# Calculated mean nearest-neighbour distance and band gap of crystals that contain aluminium

Each of the 8 crystals that contain aluminium below appears with its mean nearest-neighbour distance and band gap. The values come from calculations with revPBE in Quantum ESPRESSO. The band gaps from revPBE usually fall below the measured ones.

| crystal | mean nearest-neighbour distance (Å) | band gap (eV) |
|---|---|---|
| NbAl (R-3m) | 2.90 | 0.000 |
| AlN (wurtzite) | 1.91 | 4.001 |
| GaAlP2 (P3m1) | 2.39 | 1.550 |
| La2AlPtPb2 (Imm2) | 2.94 | 0.000 |
| Al3SbAsP (P3m1) | 2.48 | 0.584 |
| Al5InN6 (R32) | 1.93 | 2.117 |
| NbAlB4 (Pmmm) | 1.96 | 0.000 |
| ZnAl2Se4 (spinel) | 2.53 | 1.326 |

Crystals with a larger mean nearest-neighbour distance tend to have a smaller band gap. Compare ZnAl2Se4 with NbAlB4: the mean nearest-neighbour distance of ZnAl2Se4, 2.53 Å, exceeds that of NbAlB4, 1.96 Å, yet the band gap of ZnAl2Se4, 1.326 eV, is larger than the 0.000 eV of NbAlB4. The mean nearest-neighbour distance hardly separates AlN from Al5InN6, at 1.91 Å and 1.93 Å, while the band gap does, at 4.001 eV and 2.117 eV.